Mean nearest-neighbour distance and surface energy of films that contain nickel

The values in this table are mean nearest-neighbour distance and surface energy for 11 films that contain nickel, calculated in MACE 0.3.16 at the MACE-MPA-0 level.

```
crystal           crystal structure    film  mean nearest-neighbour distance (Å)  surface energy (J/m²)
Co2Ni2Cu(001)                  Immm  18.6 Å                                 2.46                    2.7
Ni2PI(100)                   Pmn2_1   3.5 Å                                 2.19                    0.2
Ni2SiGe(010)                 Pmc2_1   5.7 Å                                 2.27                    1.8
NiRu(11-20)                    R-3m   7.9 Å                                 2.52                    2.5
NiSi(001)                      Pnma  13.8 Å                                 2.29                    1.9
ZrNiSi2(010)                 Pmn2_1  11.4 Å                                 2.44                    2.0
NiCu2Ag(110)                   P4mm   3.8 Å                                 2.46                    1.2
CoNi2Si6(001)                  Immm  17.0 Å                                 2.32                    1.3
AlNiCu(110)                    I4mm   4.1 Å                                 2.46                    1.4
NiAuSn2(11-20)                P-3m1   4.2 Å                                 2.56                    0.7
Al5NiCu2Ag2(010)                 Cm   6.1 Å                                 2.52                    1.1
```

Comparing the surface energy with the mean nearest-neighbour distance across the table, no obvious trend shows up. At the top end of the surface energy column sits Co2Ni2Cu(001) with 2.7 J/m². At the bottom end sits Ni2PI(100) with 0.2 J/m².